The table gives calculated values of the surface energy and minimum direct gap for 10 films with (11-20) faces. The calculations were done in VASP with PBEsol.

| crystal | crystal structure | film | surface energy (J/m²) | minimum direct gap (eV) |
|---|---|---|---|---|
| Ge3TeSeS(11-20) | P3m1 | 9.9 Å | 0.34 | 0.58 |
| Zn2Cd2SeS3(11-20) | R3m | 8.0 Å | 0.39 | 1.81 |
| InAs(11-20) | wurtzite | 8.6 Å | 0.47 | 1.08 |
| ZnGeAs2(11-20) | R3m | 8.0 Å | 0.58 | 0.48 |
| YTlS2(11-20) | R-3m | 5.9 Å | 0.83 | 1.20 |
| B5Sb2AsP2(11-20) | R3m | 3.4 Å | 1.02 | 1.30 |
| CdSnO3(11-20) | R-3 | 5.5 Å | 1.09 | 1.39 |
| MgGeO3(11-20) | R-3 | 7.4 Å | 1.48 | 2.66 |
| Sc2AlGaN4(11-20) | P3m1 | 6.6 Å | 1.55 | 2.23 |
| AlN(11-20) | wurtzite | 7.8 Å | 2.43 | 2.75 |

- Of the crystals in the table, AlN(11-20) has the highest surface energy, at 2.43 J/m², and Ge3TeSeS(11-20) has the lowest surface energy, at 0.34 J/m².
- There is a general tendency for the minimum direct gap and the surface energy to rise together, so a larger minimum direct gap usually comes with a higher surface energy.
- Zn2Cd2SeS3(11-20) and YTlS2(11-20) go against this tendency. Zn2Cd2SeS3(11-20) has the larger minimum direct gap of the two (1.81 eV against 1.20 eV), but its surface energy (0.39 J/m²) is lower than that of YTlS2(11-20) (0.83 J/m²).
- The 3 crystals that contain sulfur have a mean surface energy of 0.52 J/m², while the others have a mean surface energy of 1.23 J/m².